The density of states near the Fermi level and mean nearest-neighbour distance in this table belong to 7 crystals that contain calcium and result from calculations with PBE+D3(BJ) in CP2K 2026.2.

| crystal | DOS within 0.2 eV of the Fermi level (states/eV per atom) | mean nearest-neighbour distance (Å) |
|---|---|---|
| Ca2LiGa (Heusler) | 0.564 | 3.1965 |
| CaCdSb (P-62m) | 0.507 | 3.0642 |
| CaGa (Cmcm) | 0.453 | 2.9060 |
| CaGe (Cmcm) | 0.436 | 2.8292 |
| CaO3 (Pmm2) | 0.262 | 1.9837 |
| CaCdSn (P-62m) | 0.143 | 3.0359 |
| Ca2CuCl2O2 (I4/mmm) | 0.126 | 2.3321 |

Ca2LiGa has the largest mean nearest-neighbour distance in the table, 3.1965 Å, and CaO3 has the smallest, 1.9837 Å. In general, a larger mean nearest-neighbour distance goes with a higher density of states near the Fermi level in this table. CaCdSn does not fit this tendency: its mean nearest-neighbour distance is larger than that of CaGe (3.0359 Å against 2.8292 Å), yet its density of states near the Fermi level is lower, 0.143 states/eV per atom against 0.436 states/eV per atom. A similar mean nearest-neighbour distance does not guarantee a similar density of states near the Fermi level: CaCdSb and CaCdSn have 3.0642 Å and 3.0359 Å, but 0.507 states/eV per atom and 0.143 states/eV per atom.